Crystals that contain cadmium: calculated elastic constant C11, volume per atom and band gap

The values in the table below are the elastic constant C11, volume per atom and band gap of 19 crystals that contain cadmium, calculated with PBEsol using VASP.

```
crystal                C11 (GPa)  volume per atom (Å³)  band gap (eV)
MgZnCd3Te5 (R3m)              64                32.767           0.84
Cd3HgSe3S (R3m)               80                27.523           0.17
CdSn2Cl6 (P-31m)              48                27.489           1.47
HgCdTe2 (P4/mmm)              88                27.104           0.00
CdGeAs2 (I-42d)               89                25.068           0.00
MgCdS2 (I-42d)                72                23.599           2.10
Mg2ZnCdS4 (P3m1)              90                22.239           1.87
MgCd2AsP (P3m1)              105                20.939           0.17
LiCdAs (half-Heusler)         90                20.251           0.00
Sc3CdC (Pm-3m)               143                18.416           0.00
Li2InCd (Heusler)             49                17.843           0.00
CdPt (P4/mmm)                253                16.724           0.00
CdPt7 (Fm-3m)                329                15.336           0.00
CdSnO2 (P4/mmm)              164                14.462           0.00
CdPbO3 (R-3)                 217                14.027           0.00
CdSnO3 (R32)                 242                12.965           0.44
LiCdN (half-Heusler)         200                12.482           0.00
CaCdC2O6 (R-3)               170                11.836           3.54
MgGa4CdO8 (F-43m)            223                11.009           2.29
```

The elastic constant C11 ranges from 48 GPa for CdSn2Cl6 up to 329 GPa for CdPt7. The elastic constant C11 and the volume per atom broadly run against each other here, so that a higher elastic constant C11 usually comes with a smaller volume per atom. Not every pair fits, though. CdGeAs2 has an elastic constant C11 of 89 GPa and Li2InCd one of 49 GPa, so CdGeAs2 is the one with the higher elastic constant C11, and still its volume per atom of 25.068 Å³ is larger than the 17.843 Å³ of Li2InCd.